This table gives calculated formation energy, density and mean nearest-neighbour distance for 19 crystals that contain antimony. The calculations used WC and were run in SIESTA 5.4.2. Mean atomic masses were taken from the formulas rather than calculated.

| crystal | structure | formation energy (eV/atom) | density (g/cm³) | mean atomic mass (u) | mean nearest-neighbour distance (Å) |
|---|---|---|---|---|---|
| SrSb2O6 | P-31m | -1.908 | 5.311 | 47.46 | 2.0941 |
| SbAsO4 | I4_1/a | -1.104 | 5.843 | 43.45 | 1.8524 |
| Rb2AuSbI6 | P4/mmm | -1.050 | 5.115 | 125.11 | 3.1094 |
| SnSbF | P-6m2 | -0.799 | 7.023 | 86.49 | 2.7931 |
| GeBiSbS4 | I-4m2 | -0.262 | 5.305 | 75.94 | 2.7270 |
| NiPd2Sb4 | Cm | -0.217 | 8.684 | 108.37 | 2.6852 |
| TaSbS5 | I4mm | -0.207 | 3.395 | 66.14 | 2.3578 |
| Ga2SbP | P3m1 | -0.165 | 4.918 | 73.05 | 2.4525 |
| Ga2InSbAs2 | P3m1 | -0.151 | 5.369 | 87.64 | 2.5616 |
| In3SbAsP | Imm2 | -0.133 | 5.319 | 95.35 | 2.6555 |
| AlGa3Sb4 | R3m | -0.127 | 5.128 | 90.40 | 2.6666 |
| Al2Ga3InSb6 | P3m1 | -0.101 | 5.065 | 92.38 | 2.6875 |
| Ga3InSb4 | P-43m | -0.096 | 5.492 | 101.38 | 2.6968 |
| AlIn3Sb4 | P-43m | -0.088 | 5.296 | 107.31 | 2.7492 |
| Pt4Pb7Sb | R3 | -0.087 | 12.688 | 196.04 | 2.7479 |
| GaIn5Sb5P | Cm | -0.074 | 5.480 | 106.97 | 2.6902 |
| Ge2Sb2Te5 | Cm | -0.059 | 6.159 | 114.09 | 2.8763 |
| Cd2CoNiSb8 | P-1 | 0.050 | 7.726 | 109.71 | 2.5739 |
| In4Sb3N | P-4m2 | 0.120 | 5.978 | 104.82 | 2.6212 |

The range of mean nearest-neighbour distance runs from 1.8524 Å for SbAsO4 up to 3.1094 Å for Rb2AuSbI6. On the whole, the mean nearest-neighbour distance and the mean atomic mass rise together, though not in every case.

Compare SnSbF and Cd2CoNiSb8. The mean nearest-neighbour distance is 2.7931 Å for SnSbF and 2.5739 Å for Cd2CoNiSb8, so SnSbF has the larger mean nearest-neighbour distance. Still, its mean atomic mass of 86.49 u is lower than the 109.71 u of Cd2CoNiSb8. GeBiSbS4 and In4Sb3N break the pattern too. With 2.7270 Å, GeBiSbS4 has the larger mean nearest-neighbour distance of the two, while In4Sb3N has 2.6212 Å. Even so, GeBiSbS4 has the lower mean atomic mass: 75.94 u, compared with 104.82 u for In4Sb3N. The mean nearest-neighbour distance of GeBiSbS4 (2.7270 Å) is close to that of Pt4Pb7Sb (2.7479 Å). Their mean atomic mass, however, differs clearly, at 75.94 u against 196.04 u.